### Densities of states near the Fermi level for a set of crystals that contain molybdenum

This table holds the densities of states near the Fermi level that I calculated for 9 crystals that contain molybdenum. The calculations were done with LDA in VASP. The crystal structures were relaxed beforehand with PBE. Unlike the other values, the mean atomic mass follows from the formula alone.

```
crystal	structure	DOS within 0.2 eV of the Fermi level (states/eV per atom)	mean atomic mass (u)
Nb3Mo2N5	R-3m	0.617	54.07
W3Mo2	C2/m	0.534	148.68
K2MoBr3Cl3	R3m	0.605	57.80
NiMo	P4/mmm	1.075	77.32
Mo3B2	P4/mbm	0.545	61.89
Ti2WMoCN	Imm2	0.820	66.92
VMo4	Fmmm	0.559	86.95
Zr4Mo2CN	P-3m1	1.095	72.85
Nb3W2Mo	P3m1	0.619	123.72
```

Comparing the density of states near the Fermi level with the mean atomic mass, I find no consistent pattern.